This memo covers 17 crystals that contain nickel. For each one the table gives the Debye temperature, shear modulus and Poisson's ratio, calculated with PET-OMat-S in UPET 0.3.1.

\begin{tabular}{lrrrr}
\hline
crystal & structure & elastic Debye temperature (K) & shear modulus (GPa) & Poisson's ratio \\
\hline
Ni2SeS & P-3m1 & 209.76 & 15 & 0.44 \\
KNiO2 & I-42d & 292.84 & 17 & 0.36 \\
NiPd & P3m1 & 357.27 & 66 & 0.33 \\
Fe2Ni2Pd5Si & P4/mmm & 337.14 & 56 & 0.34 \\
MnFeNi5Pt & Pmmm & 429.75 & 91 & 0.28 \\
Al3NiCuRu & P4mm & 484.83 & 76 & 0.28 \\
Co2Ni3Si10 & Immm & 449.67 & 49 & 0.35 \\
ThNi & Pnma & 170.61 & 22 & 0.38 \\
NiCuRh4S8 & F-43m & 300.40 & 29 & 0.38 \\
Mn2CoNi5 & Pmmm & 473.52 & 87 & 0.28 \\
Ni3SiSn3 & Cm & 303.83 & 43 & 0.32 \\
NiPdSiGe & Pmm2 & 348.92 & 50 & 0.34 \\
Ti4CoNiCu2 & P2\_1/m & 413.39 & 58 & 0.31 \\
InNiCu2 & P4/mmm & 310.95 & 45 & 0.34 \\
In6NiCu2Ag3Au3 & R3 & 154.92 & 15 & 0.41 \\
Ni2RuSi6 & I4/mmm & 371.16 & 36 & 0.39 \\
Al4CoNi & R-3m & 432.21 & 42 & 0.33 \\
\hline
\end{tabular}

Sorting the table by shear modulus puts most crystals in roughly the reverse order by Poisson's ratio, so a higher shear modulus usually means a lower Poisson's ratio. Not every crystal fits. Compared with Ni3SiSn3, Fe2Ni2Pd5Si has a higher shear modulus (56 GPa versus 43 GPa) but a higher Poisson's ratio (0.34 versus 0.32).